# Worked example: the maximum atomic spin moment and Fermi velocity of crystals of space group R-3m

In this example we consider 7 crystals of space group R-3m. For each of them the maximum atomic spin moment and Fermi velocity were calculated at the optB88-vdW level using SIESTA, and the results are collected in the following table. These calculations start from crystal structures that had been relaxed with PBE.

| crystal | max. spin moment of an atom (μB) | mean Fermi velocity (×10⁵ m/s) |
|---|---|---|
| NiAu | 0.4 | 2.903 |
| NiPt | 0.8 | 3.197 |
| CoCu | 1.5 | 3.388 |
| CoPd | 1.9 | 3.368 |
| Ni3Ir | 0.6 | 2.318 |
| CoAg | 1.7 | 3.220 |
| CoPt | 1.9 | 3.726 |

It is useful to divide the table into two groups. For the 3 crystals that contain nickel, the mean maximum atomic spin moment is 0.6 μB. For the other crystals it is 1.8 μB. When we compare maximum atomic spin moment and Fermi velocity, we find that the two tend to rise together: a larger maximum atomic spin moment mostly goes with a higher Fermi velocity. The tendency does not hold for every pair. Compare CoPd and CoCu: CoPd has the larger maximum atomic spin moment (1.9 μB against 1.5 μB), while its Fermi velocity is lower (3.368 ×10⁵ m/s against 3.388 ×10⁵ m/s).